Calculated ionisation energy, minimum direct gap and surface energy of 14 films with (110) faces are collected in the table. All values were obtained with WC in SIESTA.

\begin{tabular}{lrrrrr}
\hline
crystal & crystal structure & film & ionisation energy (eV) & minimum direct gap (eV) & surface energy (J/m²) \\
\hline
ZnF2(110) & rutile & 13.3 Å & 8.43 & 3.4 & 0.54 \\
NbBO4(110) & I4\_1/amd & 6.5 Å & 7.72 & 2.7 & 1.58 \\
YVO4(110) & I4\_1/amd & 5.0 Å & 7.33 & 3.1 & 0.84 \\
LiAgF2(110) & Pmn2\_1 & 8.5 Å & 6.44 & 1.8 & 0.25 \\
SnS2(110) & I-42d & 13.6 Å & 6.38 & 1.3 & 0.60 \\
CdCN2(110) & I-42d & 10.3 Å & 5.92 & 2.9 & 0.30 \\
GaCuSe2(110) & I-42d & 9.9 Å & 5.21 & 1.1 & 0.46 \\
GaAs(110) & zinc blende & 4.0 Å & 5.15 & 1.8 & 0.57 \\
TlCuSe2(110) & I-42d & 6.2 Å & 5.14 & 0.3 & 0.38 \\
SnS(110) & Pnma & 3.8 Å & 5.08 & 1.0 & 0.37 \\
K2IBr(110) & P4/mmm & 8.9 Å & 4.97 & 3.6 & 0.17 \\
Sr2SnO4(110) & Cmce & 7.8 Å & 4.87 & 2.5 & 1.16 \\
SrTe(110) & rock salt & 4.8 Å & 4.40 & 2.8 & 0.58 \\
LiZnP(110) & half-Heusler & 10.2 Å & 4.02 & 1.4 & 0.78 \\
\hline
\end{tabular}

The ionisation energy is highest for ZnF2(110) (8.43 eV) and lowest for LiZnP(110) (4.02 eV). Across these crystals, the ionisation energy does not follow the minimum direct gap in any clear way.